For this exercise, the effective electron mass and formation energy of 10 crystals that contain gallium were calculated with PBEsol, using VASP, and collected in the table below. The mean atomic mass in the table was not a result of the calculations but followed directly from the formula.

```
crystal,mean atomic mass (u),electron mass (mₑ),formation energy (eV/atom)
Sc2GaBiO6 (Cm),46.5,1.15,-2.539
Sc3GaN4 (C2/m),32.6,0.32,-1.568
YGaO3 (R-3),41.3,0.30,-2.658
Al2GaInO6 (Pm),33.5,0.27,-2.369
GaInS3 (Cc),56.1,0.21,-0.605
Al2Ga2SbAs3 (Pmm2),67.5,0.13,-0.288
Ga3AsPN (P2_1),54.8,0.11,-0.342
AlGa2Cd3As3Se3 (Cm),80.4,0.04,-0.430
GaAs (wurtzite),72.3,0.03,-0.304
Ga2GeSe (I-42d),72.8,0.02,-0.266
```

As a rule, though not without exceptions, the crystals with the higher formation energy were those with the smaller effective electron mass. One exception was Al2Ga2SbAs3. Its formation energy of -0.288 eV/atom was higher than the -0.430 eV/atom of AlGa2Cd3As3Se3, but its effective electron mass of 0.13 mₑ was larger than the 0.04 mₑ of AlGa2Cd3As3Se3. It should be kept in mind that calculations like these do not show whether all of these crystals can be made. Some exist only on paper.